### Defect formation energy and outward shift of the neighbours across titanium vacancies

The table lists defect formation energy and outward shift of the neighbours for 16 titanium vacancies. All values were calculated with MACE-MPA-0 in MACE.

```
crystal      crystal structure                                              defect  defect formation energy (eV)  mean outward shift of neighbours (Å)
TiOsP                    P-62m                        Ti vacancy, cell of 26 atoms                         2.809                                −0.007
SrCaTi2O6                I-42m                        Ti vacancy, cell of 39 atoms                        14.170                                 0.159
HfTiN2                      C2          Ti vacancy (site 1 of 3), cell of 35 atoms                         2.555                                 0.080
TiPdSi2                 Pmc2_1                        Ti vacancy, cell of 31 atoms                         1.854                                −0.108
Ti2NbN3                   C2/m          Ti vacancy (site 1 of 2), cell of 23 atoms                         3.179                                 0.062
Ti4Si3Ge                  Fmmm          Ti vacancy (site 1 of 2), cell of 31 atoms                         1.401                                −0.072
Ti3Ta3Al2C4              P-3m1          Ti vacancy (3-fold site), cell of 47 atoms                         4.473                                 0.044
Zr2TiN3                   P2/m                        Ti vacancy, cell of 23 atoms                         2.680                                 0.136
Ti2Si3Ge                  C222          Ti vacancy (site 3 of 3), cell of 23 atoms                         3.278                                −0.064
Hf3Ti3C2N4                  Cm  Ti vacancy (next to 2 C and 4 N), cell of 35 atoms                         4.154                                 0.102
TiGe2                     Fddd                        Ti vacancy, cell of 35 atoms                         1.304                                −0.026
ZrTiCN                     R3m                        Ti vacancy, cell of 27 atoms                         5.569                                 0.142
Ti2C                     Fd-3m                        Ti vacancy, cell of 23 atoms                         3.189                                 0.048
HfTi7Si8                    Pm          Ti vacancy (site 6 of 7), cell of 31 atoms                         3.146                                −0.077
Ti2NbCN2                  P3m1          Ti vacancy (next to 6 N), cell of 23 atoms                         3.580                                 0.084
BaTiO3                    P4mm                        Ti vacancy, cell of 29 atoms                        13.473                                 0.214
```

The trend is positive. A higher defect formation energy usually comes with a larger outward shift of the neighbours. The trend fails for the Ti vacancy in Ti3Ta3Al2C4 and the Ti vacancy in Zr2TiN3. By defect formation energy, the Ti vacancy in Ti3Ta3Al2C4 is ahead: 4.473 eV against 2.680 eV. By outward shift of the neighbours, the result is smaller for the Ti vacancy in Ti3Ta3Al2C4: 0.044 Å against 0.136 Å. Another departure involves the Ti vacancy in Ti2Si3Ge and the Ti vacancy in HfTiN2. With 3.278 eV, the Ti vacancy in Ti2Si3Ge exceeds the 2.555 eV of the Ti vacancy in HfTiN2 in defect formation energy. The outward shift of the neighbours of the Ti vacancy in Ti2Si3Ge still does not follow. At −0.064 Å, it is smaller than the 0.080 Å of the Ti vacancy in HfTiN2. A mean outward shift of the neighbours of −0.080 Å holds for the 4 crystals that contain silicon. The remaining ones average 0.086 Å. By defect formation energy, the Ti vacancy in Ti2NbN3 and the Ti vacancy in HfTi7Si8 are almost equal, at 3.179 eV and 3.146 eV. By outward shift of the neighbours, they are not, at 0.062 Å and −0.077 Å. The largest outward shift of the neighbours belongs to the Ti vacancy in BaTiO3, at 0.214 Å. The smallest belongs to the Ti vacancy in TiPdSi2, at −0.108 Å.